### Computed mean nearest-neighbour distance and surface energy of films with (001) faces

The table lists mean nearest-neighbour distance and surface energy for 9 films with (001) faces. All values were calculated with MACE-MPA-0 in MACE.

<table>
<tr><th>crystal</th><th>crystal structure</th><th>film</th><th>mean nearest-neighbour distance (Å)</th><th>surface energy (J/m²)</th></tr>
<tr><td>W(001)</td><td>bcc</td><td>7.9 Å</td><td>2.7001</td><td>4.044</td></tr>
<tr><td>Ni(001)</td><td>fcc</td><td>7.0 Å</td><td>2.4566</td><td>3.178</td></tr>
<tr><td>HfTa2C3(001)</td><td>I4/mmm</td><td>6.7 Å</td><td>2.2011</td><td>2.143</td></tr>
<tr><td>Pd2Pt(001)</td><td>I4/mmm</td><td>11.9 Å</td><td>2.7792</td><td>1.678</td></tr>
<tr><td>IrWO4(001)</td><td>P2_1/c</td><td>7.8 Å</td><td>1.9284</td><td>1.241</td></tr>
<tr><td>In2O3(001)</td><td>C2/m</td><td>13.2 Å</td><td>2.1554</td><td>0.766</td></tr>
<tr><td>CaSi(001)</td><td>Cmcm</td><td>3.9 Å</td><td>2.6360</td><td>0.741</td></tr>
<tr><td>YAs(001)</td><td>rock salt</td><td>14.6 Å</td><td>2.8784</td><td>0.731</td></tr>
<tr><td>NaMnF4(001)</td><td>P2_1/c</td><td>5.6 Å</td><td>1.9345</td><td>0.389</td></tr>
</table>

In this table the surface energy and the mean nearest-neighbour distance show no clear relation. At 4.044 J/m², W(001) has the highest surface energy in the table. At the other end stands NaMnF4(001), with 0.389 J/m².